Table of estimated Vickers hardness, transverse speed of sound and formation energy for crystals of space group Imm2

The table below lists the estimated Vickers hardness, transverse speed of sound and formation energy of 9 crystals of space group Imm2, calculated with PET-MAD-S 1.6+D3(BJ) in UPET 0.3.1.

```
crystal,estimated Vickers hardness (GPa),transverse speed of sound (km/s),formation energy (eV/atom)
Ga3SbAsP,6.08,2.794,-0.347
Al2Ga3Sb3As2,5.08,2.606,-0.301
AlGa2Sb2As,5.08,2.574,-0.292
GaIn4As5,4.17,2.221,-0.373
In5As3P2,3.94,2.216,-0.363
Al2GaIn2Sb5,3.64,2.162,-0.204
In3SbAsP,3.78,2.144,-0.280
Ga2InSb3,3.89,2.134,-0.202
AlGaIn6Sb6P2,3.47,2.069,-0.222
```

Crystals with a higher formation energy tend to have a lower transverse speed of sound. The trend does not hold for every pair. Ga3SbAsP has the higher formation energy (−0.347 eV/atom against −0.373 eV/atom), yet its transverse speed of sound is higher than that of GaIn4As5 (2.794 km/s against 2.221 km/s). The mean formation energy is −0.326 eV/atom over the 6 crystals that contain arsenic and −0.209 eV/atom over the rest.